Calculated band gaps for crystals of three elements

Below are 9 crystals of three elements. We calculated their band gaps with HSE06@PBE, using GPAW 26.7.0. Structure relaxation was a separate step. It used another method, r2SCAN+D3(BJ). The mean atomic mass is not a calculated result. It follows from the formula.

```
crystal    structure  mean atomic mass (u)  band gap (eV)
AlB7N8            Cm                    13           3.32
Zr2Hf3S10       C2/m                    69           1.90
Sn2Se3S           Cm                    84           1.42
In8Se5S3        P3m1                    88           1.19
In8Se7S           Pm                    94           1.09
ZrPbBr6         P312                    97           3.86
W2Se3S            Cm                   106           1.45
In2TeSe       P6_3mc                   109           0.68
Hg2ICl          I4mm                   141           2.51
```

The band gap is largest for ZrPbBr6 (3.86 eV) and smallest for In2TeSe (0.68 eV). In this table, mean atomic mass and band gap show no clear relation. 5 crystals in the table contain selenium. Their mean band gap is 1.17 eV. For the others, the mean is 2.90 eV.